## Results for crystals that contain barium: band gap, minimum optical phonon frequency and density

Below are the band gap, minimum optical phonon frequency and density of 6 crystals that contain barium. They were calculated, not measured. The method was PBE, and the program was CP2K 2026.2. Mean atomic masses come from the formulas alone. No calculation was needed for them.

```
crystal     structure  band gap (eV)  min. optical phonon at Γ (cm⁻¹)  density (g/cm³)  mean atomic mass (u)
BaSrO2         P4/mmm           2.35                             64.8            5.247                 64.24
BaSi2       CdI2 type           0.00                            133.3            4.170                 64.50
BaCaZn2Ge2      P-6m2           0.00                             61.1            4.885                 75.57
BaHfFe2Si2       P4mm           0.00                             79.0            6.516                 80.61
Ba3SiSe         Pm-3m           0.00                            -91.8            3.673                103.81
Ba2SbI         P4/mmm           0.00                             36.3            4.724                130.83
```

In most pairs of crystals, the one with the higher minimum optical phonon frequency has the lower mean atomic mass. BaSi2 does not fit this pattern when set beside BaSrO2. Its minimum optical phonon frequency is higher, 133.3 cm⁻¹ against 64.8 cm⁻¹. Its mean atomic mass is higher, 64.50 u against 64.24 u. The highest minimum optical phonon frequency in the table belongs to BaSi2, with 133.3 cm⁻¹. The lowest belongs to Ba3SiSe, with -91.8 cm⁻¹. The phonon table lists imaginary frequencies as negative numbers. Each such entry shows that the structure is not stable in this form.